## Table of point defects in crystals that contain silicon with their computed maximum atomic spin moment and gap between filled and empty levels

The table below lists 8 point defects in crystals that contain silicon with their maximum atomic spin moment and gap between filled and empty levels. All of these values come from PBE0 calculations run in VASP 6.6.1. The crystal structures were relaxed beforehand with PBE, and these calculations start from those structures.

| crystal | crystal structure | defect | max. spin moment of an atom (μB) | gap between filled and empty levels (eV) |
|---|---|---|---|---|
| MgSiO3 | C2/m | Cu-doped, cell of 30 atoms | 0.8 | 5.112 |
| ZrSiO4 | I-4m2 | Ta-doped, −3.6% biaxial strain in the (001) plane, cell of 30 atoms | 0.7 | 1.598 |
| Si3N4 | I-43d | 6.25% C | 0.4 | 3.204 |
| TiSiC2 | P6_3mc | P-doped, cell of 32 atoms | 0.2 | 1.398 |
| Si | I-43m | Ga-doped, cell of 46 atoms | 0.1 | 0.926 |
| Si3Ge3N8 | R3 | N vacancy (next to 3 Si), cell of 27 atoms | 0.1 | 0.000 |
| SiC | zinc blende | Ga-doped, cell of 32 atoms | 0.1 | 0.000 |
| Si3Sn | P3m1 | P-doped, cell of 36 atoms | 0.1 | 0.637 |

As a rough pattern, crystals with a larger gap between filled and empty levels also tend to have a larger maximum atomic spin moment, though not every pair follows it. Si3N4 with 6.25% C and Ta-doped ZrSiO4 go against the trend. Si3N4 with 6.25% C has the larger gap between filled and empty levels of the two (3.204 eV versus 1.598 eV), but its maximum atomic spin moment of 0.4 μB is smaller than the 0.7 μB we get for Ta-doped ZrSiO4.